## Calculated shear modulus and bulk modulus of crystals that contain nitrogen

For this screening we calculated the shear modulus and bulk modulus of 12 crystals that contain nitrogen using PET-OMAD-S as implemented in UPET, and the results are collected in the table. Mean atomic masses are included for reference. They come from the formulas, not from the calculations.

| crystal | structure | mean atomic mass (u) | shear modulus (GPa) | bulk modulus (GPa) |
|---|---|---|---|---|
| TaNbCN | P4/mmm | 75.0 | 155 | 310.78 |
| TiSi5N8 | F-43m | 21.5 | 153 | 272.67 |
| Ti2Nb2C3N | I4/mmm | 41.4 | 165 | 266.88 |
| Ti2CN | P4/mmm | 30.4 | 177 | 259.18 |
| ZrHf3CN3 | Pm | 85.1 | 145 | 227.01 |
| Sc2Ga2InN5 | C2/m | 41.4 | 109 | 194.50 |
| Y2ScAlN4 | P2/m | 38.2 | 109 | 178.69 |
| YIn3N4 | Pm-3m | 61.2 | 100 | 158.62 |
| ScGa2In3N6 | Cm | 51.1 | 57 | 144.95 |
| CuSbN2 | I-42d | 53.3 | 35 | 134.61 |
| GaB2SbN2 | Cm | 40.2 | 39 | 58.28 |
| SrHfC3N6 | R3 | 35.1 | 19 | 36.00 |

There is a general tendency for a higher shear modulus to come with a higher bulk modulus, with some exceptions. An exception to this trend shows up with TaNbCN and Ti2CN. Although TaNbCN has the higher bulk modulus of the two (310.78 GPa against 259.18 GPa), its shear modulus is lower, at 155 GPa against 177 GPa. Averaged over the 3 crystals that contain titanium, the bulk modulus is 266.24 GPa. For the others it is 160.38 GPa. TaNbCN stands out with the highest bulk modulus in the table (310.78 GPa), and SrHfC3N6 has the lowest bulk modulus (36.00 GPa).